## Calculated elastic constant C11, Young's modulus and density of crystals of space group P3m1 that contain sulfur

This table contains the elastic constant C11, Young's modulus and density of 16 crystals of space group P3m1 that contain sulfur. All values were obtained from calculations with Stillinger-Weber in LAMMPS 22 Jul 2025.

```
crystal      C11 (GPa)  Young's modulus (GPa)  density (g/cm³)
Zn3HgTe2SeS      121.1                  72.11              6.1
ZnHg3Te2S2        77.0                  50.14              7.4
Cd6TeSe2S3        98.4                  80.74              5.4
Cd4Hg2Se5S        94.2                  70.86              6.5
Hg3Te2S           71.8                  43.53              8.1
ZnCd3SeS3        120.3                  99.27              4.9
Zn2Cd4Se5S       110.8                  80.73              5.5
Zn2Cd4TeS5       134.8                  98.17              4.9
Zn3Te2S          147.7                  84.98              5.2
Zn8TeSe3S4       148.9                  90.30              4.7
Zn5HgSe3S3       114.4                  81.70              5.4
Zn3Hg3Se5S       100.5                  65.08              6.8
Hg2TeS            68.9                  43.49              8.0
Cd2HgS3          113.6                  89.03              5.8
Cd3Te2S           81.1                  61.92              5.6
Zn6Te3Se2S       147.6                  88.97              5.3
```

As a general tendency, rather than a rule, the crystals with a higher Young's modulus are those with a lower density. The tendency does not hold for Cd2HgS3 and Cd6TeSe2S3. The Young's modulus is 89.03 GPa for Cd2HgS3 and 80.74 GPa for Cd6TeSe2S3, but the density of Cd2HgS3, 5.8 g/cm³, is higher than the 5.4 g/cm³ of Cd6TeSe2S3.

A further exception is found for Zn3HgTe2SeS and Cd3Te2S. Although Zn3HgTe2SeS has the higher Young's modulus (72.11 GPa against 61.92 GPa), its density of 6.1 g/cm³ is higher than that of Cd3Te2S, which is 5.6 g/cm³. The Young's modulus ranges from 43.49 GPa for Hg2TeS to 99.27 GPa for ZnCd3SeS3. The Young's modulus decreases monotonically along Zn3Te2S 84.98 GPa, Cd3Te2S 61.92 GPa, Hg3Te2S 43.53 GPa, a series in which one element descends a group of the periodic table.